Maximum gap near the Fermi level, change in volume per atom and distance to the site's neighbours of point defects in crystals that contain tantalum

This page collects the calculated maximum gap near the Fermi level, change in volume per atom and distance to the site's neighbours of 12 point defects in crystals that contain tantalum, obtained with PBEsol in the unnamed code.

\begin{tabular}{lrrrrr}
\hline
crystal & crystal structure & defect & max. gap near the Fermi level (eV) & change in volume (\%) & mean distance to neighbours (Å) \\
\hline
Ba2LaTaO6 & R-3 & F-doped, cell of 30 atoms & 3.731 & 0.777 & 2.27 \\
Y3TaO7 & Cmcm & La-doped, cell of 44 atoms & 3.573 & 1.073 & 2.53 \\
TaAlO4 & C2/m & Cl-doped, cell of 36 atoms & 3.522 & 2.762 & 2.47 \\
ScTaO4 & Pnc2 & La-doped, cell of 24 atoms & 3.448 & 4.734 & 2.35 \\
GdTaO4 & C2/c & 12.5\% F & 3.424 & 2.553 & 2.13 \\
YTaO4 & C2/c & 25\% Mo & 2.529 & -0.172 & 1.88 \\
ScTaPb2O6 & Amm2 & Bi-doped, cell of 30 atoms & 2.288 & -0.865 & 2.28 \\
TaNbO5 & P2/m & Zr-doped, cell of 28 atoms & 2.108 & 1.384 & 2.08 \\
Ta3NbN4O4 & Cm & 12.5\% C & 1.359 & 0.891 & 1.99 \\
TaNO & C2/m & Bi-doped, cell of 48 atoms & 1.311 & 1.406 & 2.19 \\
Ta3VO10 & Pm & 2.5\% F & 1.290 & 0.313 & 2.09 \\
Ta2O5 & Pmmn & 25\% Cr & 0.417 & -3.810 & 1.92 \\
\hline
\end{tabular}

Crystals with a larger distance to the site's neighbours mostly have a larger maximum gap near the Fermi level as well. Not all crystals follow this. Bi-doped TaNO has a larger distance to the site's neighbours than YTaO4 with 25% Mo (2.19 Å against 1.88 Å) but a smaller maximum gap near the Fermi level (1.311 eV against 2.529 eV). Cl-doped TaAlO4 also deviates. Its distance to the site's neighbours of 2.47 Å is larger than the 2.27 Å of F-doped Ba2LaTaO6, but its maximum gap near the Fermi level of 3.522 eV is smaller than the 3.731 eV of F-doped Ba2LaTaO6. The largest maximum gap near the Fermi level belongs to F-doped Ba2LaTaO6 at 3.731 eV, the smallest maximum gap near the Fermi level to Ta2O5 with 25% Cr at 0.417 eV. F-doped Ba2LaTaO6 (2.27 Å) and Bi-doped ScTaPb2O6 (2.28 Å) hardly differ in distance to the site's neighbours, but their maximum gap near the Fermi level is 3.731 eV and 2.288 eV.